**Effective hole mass and density for a set of crystals with the zinc-blende structure**

Listed below are the effective hole mass and density of 9 crystals with the zinc-blende structure. All values were obtained from calculations with PBE+D4 in VASP.

```json
[
  {"crystal": "CdTe", "hole mass (mₑ)": 0.15, "density (g/cm³)": 5.76},
  {"crystal": "ZnTe", "hole mass (mₑ)": 0.19, "density (g/cm³)": 5.68},
  {"crystal": "BAs", "hole mass (mₑ)": 0.23, "density (g/cm³)": 5.26},
  {"crystal": "BeTe", "hole mass (mₑ)": 0.28, "density (g/cm³)": 5.18},
  {"crystal": "InP", "hole mass (mₑ)": 0.12, "density (g/cm³)": 4.74},
  {"crystal": "AlAs", "hole mass (mₑ)": 0.24, "density (g/cm³)": 3.72},
  {"crystal": "BP", "hole mass (mₑ)": 0.28, "density (g/cm³)": 3.04},
  {"crystal": "BeS", "hole mass (mₑ)": 0.46, "density (g/cm³)": 2.42},
  {"crystal": "AlP", "hole mass (mₑ)": 0.36, "density (g/cm³)": 2.38}
]
```

The lowest density is obtained for AlP, with 2.38 g/cm³, and the highest for CdTe, with 5.76 g/cm³. A larger effective hole mass tends to go with a lower density in this table. This does not hold for ZnTe and InP. The effective hole mass of ZnTe is larger (0.19 mₑ against 0.12 mₑ), but its density is higher (5.68 g/cm³ against 4.74 g/cm³). The mean density is 5.54 g/cm³ among the 3 crystals that contain tellurium and 3.59 g/cm³ among those that do not.